We calculated the effective hole mass and band gap of 12 crystals of two elements with PBE+D3(BJ) in ABINIT, and the table summarizes the results.

```
crystal,structure,hole mass (mₑ),band gap (eV)
TeSe5,C2,0.19,0.3
BP,wurtzite,0.37,1.0
GeC,P6_3/mmc,0.54,1.0
SiC,P6_3/mmc,0.66,1.0
SeS2,C2,0.46,1.4
SnC7,P-43m,0.37,1.4
GeC7,P-43m,0.35,2.4
SiC7,P-43m,0.41,2.7
BeS,wurtzite,0.58,3.6
KBr,rock salt,1.32,4.5
MgO,rock salt,0.87,4.8
BeO,wurtzite,1.04,7.7
```

Of all the crystals listed, KBr has the largest effective hole mass, at 1.32 mₑ. The smallest value belongs to TeSe5, at 0.19 mₑ. The effective hole mass and the band gap tend to go together in this table: a larger effective hole mass usually comes with a larger band gap.

The trend does not hold for GeC and GeC7. The effective hole mass is 0.54 mₑ for GeC and 0.35 mₑ for GeC7, while the band gap is 1.0 eV and 2.4 eV respectively, so the band gap of GeC is smaller. The series SiC7 0.41 mₑ, GeC7 0.35 mₑ, SnC7 0.37 mₑ replaces one element by the next one down its group each time. The effective hole mass does not follow a steady trend along it.